Calculated defect formation energy and gap between filled and empty levels of point defects in crystals that contain selenium

The following table gives 11 point defects in crystals that contain selenium together with their defect formation energy and gap between filled and empty levels, as obtained from PBE+D3(BJ) calculations run in VASP.

```
crystal     crystal structure                                                                                     defect  defect formation energy (eV)  gap between filled and empty levels (eV)
WMoTeSe3                 P3m1                                                        Se-on-Te antisite, cell of 24 atoms                          -0.8                                      0.69
Ga3InTeSe3               P3m1  Te-on-Ga antisite (site 2 of 3), +2% biaxial strain in the (0001) plane, cell of 32 atoms                           2.2                                      0.00
W3MoSe6S2                P3m1                                           S-on-Se antisite (site 3 of 6), cell of 36 atoms                          -0.6                                      0.56
In2SeS                  P-6m2                                                               Se vacancy, cell of 31 atoms                           2.1                                      0.55
Sb2TeSe2                  R3m                                          Sb-on-Se antisite (3-fold site), cell of 35 atoms                           1.0                                      0.00
Ga3InSe4               P2_1/m                                                 Ga vacancy (site 2 of 3), cell of 31 atoms                           2.7                                      0.00
ZrHf3Se3S5                 Pm                                                  S vacancy (site 4 of 5), cell of 35 atoms                           3.7                                      0.00
Hf2Se3S                  P3m1                                           S-on-Se antisite (site 3 of 3), cell of 24 atoms                          -0.5                                      0.40
PtSnSe2S2                P3m1                                                        Sn-on-Pt antisite, cell of 24 atoms                          -0.4                                      0.19
W4TeSe7                  P3m1                                                 Se vacancy (site 5 of 7), cell of 35 atoms                           3.1                                      0.55
WMoSe2S2                 P3m1                                           Se-on-W antisite (next to 6 S), cell of 36 atoms                           5.5                                      0.00
```

The Se-on-W antisite in WMoSe2S2 stands out with the highest defect formation energy in the table (5.5 eV), while the lowest defect formation energy belongs to the Se-on-Te antisite in WMoTeSe3 (-0.8 eV). The defect formation energy runs against the gap between filled and empty levels here. In most pairs of crystals, the one with the larger gap between filled and empty levels has the lower defect formation energy. One exception is worth pointing out: the Se vacancy in W4TeSe7 has a larger gap between filled and empty levels than the Sb-on-Se antisite in Sb2TeSe2 (0.55 eV against 0.00 eV), but its defect formation energy is higher, 3.1 eV compared with 1.0 eV. Comparing the Se vacancy in In2SeS with the Sn-on-Pt antisite in PtSnSe2S2 gives another counterexample. The gap between filled and empty levels of the Se vacancy in In2SeS, at 0.55 eV, is larger than the 0.19 eV of the Sn-on-Pt antisite in PtSnSe2S2, whereas its defect formation energy, at 2.1 eV, is higher than the -0.4 eV found for the Sn-on-Pt antisite in PtSnSe2S2. A similar gap between filled and empty levels does not guarantee a similar defect formation energy. The S-on-Se antisite in W3MoSe6S2 has 0.56 eV and the Se vacancy in In2SeS has 0.55 eV, yet their defect formation energy values are -0.6 eV and 2.1 eV.

All defects considered here are neutral, and their energies refer to atoms exchanged with the pure elements.